I ran PBEsol calculations in FLEUR for 9 crystals that contain cobalt, and the table gives the resulting densities of states at the Fermi level. Note that the mean atomic mass column comes from the chemical formula, not from the calculations.

```
crystal,mean atomic mass (u),DOS at the Fermi level (states/eV per atom)
NbMnGaCo (F-43m),69,0.1
NbMnInCo (F-43m),80,0.2
CoPtSi2Ge2 (R-3m),76,0.2
CoRuSi2Ge2 (R-3m),60,0.3
CoRuSi4 (P4/mmm),45,0.4
MnCoSb4 (P2/m),100,0.4
FeCo (Cmm2),57,1.0
NbMnTlCo (F-43m),103,1.2
TiCo2 (cubic Laves),55,1.5
```

Comparing the density of states at the Fermi level with the mean atomic mass across the table, no consistent relation emerges. Of the crystals listed, TiCo2 has the highest density of states at the Fermi level, at 1.5 states/eV per atom, while NbMnGaCo has the lowest, at 0.1 states/eV per atom.